For 6 point defects in crystals that contain indium we have calculated the defect formation energy and maximum gap near the Fermi level with PBE+D3(BJ), using SIESTA 5.4.2, and the results are collected in the following table.

```
crystal      crystal structure                                                                         defect  defect formation energy (eV)  max. gap near the Fermi level (eV)
GaInS2                  P6_3mc  Ga-on-In antisite, +1.5% biaxial strain in the (0001) plane, cell of 32 atoms                          −0.3                                0.79
In2SeS                    P3m1                               S-on-Se antisite (site 2 of 2), cell of 32 atoms                          −0.3                                0.54
Ga2In2Se3S                P3m1                     Ga-on-In antisite (next to 1 Ga and 3 S), cell of 32 atoms                          −0.2                                0.65
Ga2In2TeSe3               P3m1                           In vacancy (next to 1 Ga and 3 Te), cell of 31 atoms                           1.0                                0.29
GaInTe2                  P-6m2                                    Te vacancy (next to 3 Ga), cell of 31 atoms                           2.3                                0.52
GaInAsP                    R3m                                                   Ga vacancy, cell of 27 atoms                           2.3                                0.38
```

Crystals with a larger maximum gap near the Fermi level tend to have a lower defect formation energy, though the rule is not without exceptions. One departure from the rule is found in the Te vacancy in GaInTe2, whose maximum gap near the Fermi level of 0.52 eV is larger than the 0.29 eV of the In vacancy in Ga2In2TeSe3, while its defect formation energy of 2.3 eV is higher than the 1.0 eV of the In vacancy in Ga2In2TeSe3. The largest maximum gap near the Fermi level in the table belongs to the Ga-on-In antisite in GaInS2 (0.79 eV), the smallest to the In vacancy in Ga2In2TeSe3 (0.29 eV). The energies below are for neutral defects, with the pure elements serving as the source and sink of atoms.